## Crystals that contain germanium, elastic constant C44 and elastic constant C12 from calculation

For 6 crystals that contain germanium, elastic constant C44 and elastic constant C12 were computed at the rVV10 level using the unnamed plane-wave code and are summarized in the table. The mean atomic mass is not a calculated quantity. It follows directly from the chemical formula.

| crystal | C44 (GPa) | mean atomic mass (u) | C12 (GPa) |
|---|---|---|---|
| GeS2 (P4_2/nmc) | 11 | 45.58 | 1.17 |
| ScGeSnSbTe5 (P3m1) | 29 | 110.67 | 21.51 |
| InGeTe3 (P-31m) | 8 | 114.05 | 23.33 |
| GeSb2Te2Se2 (R3m) | 27 | 104.18 | 23.56 |
| GeSe2 (CdI2 type) | 6 | 76.86 | 36.91 |
| InGe2SbS5 (P3m1) | 19 | 60.24 | 45.15 |

ScGeSnSbTe5 has the highest elastic constant C44 in the table (29 GPa), and GeSe2 has the lowest elastic constant C44 (6 GPa). Elastic constant C12 and elastic constant C44 show no systematic correlation here. Crystals that contain antimony (3 in total) show a mean elastic constant C44 of 25 GPa, compared with 8 GPa for the others. Elastic constant C12 is almost the same for InGeTe3 and GeSb2Te2Se2 (23.33 GPa, 23.56 GPa), whereas their elastic constant C44 values are 8 GPa and 27 GPa.

It is not established by these calculations that all listed crystals can be synthesised, and some of them exist only as models.